Below are 9 films that contain zinc. Their mean nearest-neighbour distance and surface energy were calculated using SevenNet-0 as implemented in SevenNet 0.13.0.

```
crystal         crystal structure    film  mean nearest-neighbour distance (Å)  surface energy (J/m²)
ZnSiO3(100)                  C2/m   5.9 Å                                 1.81                   0.62
ZnCdO2(11-20)                P3m1  13.5 Å                                 2.02                   0.54
Zn3HgS4(010)                   Cm   3.9 Å                                 2.30                   0.22
ZnGaAgSe3(010)                 Cm   8.0 Å                                 2.45                   0.22
Zn3Hg2Se5(100)               Imm2   4.1 Å                                 2.46                   0.16
HgZnTe2(110)                I-42d   6.7 Å                                 2.67                   0.16
ZnCd2Te3(100)                Imm2   8.9 Å                                 2.70                   0.16
MgZn2(10-10)             P6_3/mmc   4.5 Å                                 2.73                   0.76
Zn2Al5(100)                  C2/m  14.1 Å                                 2.73                   0.60
```

Splitting the table, the 3 crystals that contain mercury give a mean surface energy of 0.18 J/m², the remainder 0.48 J/m². In this table there is no clear relation between surface energy and mean nearest-neighbour distance.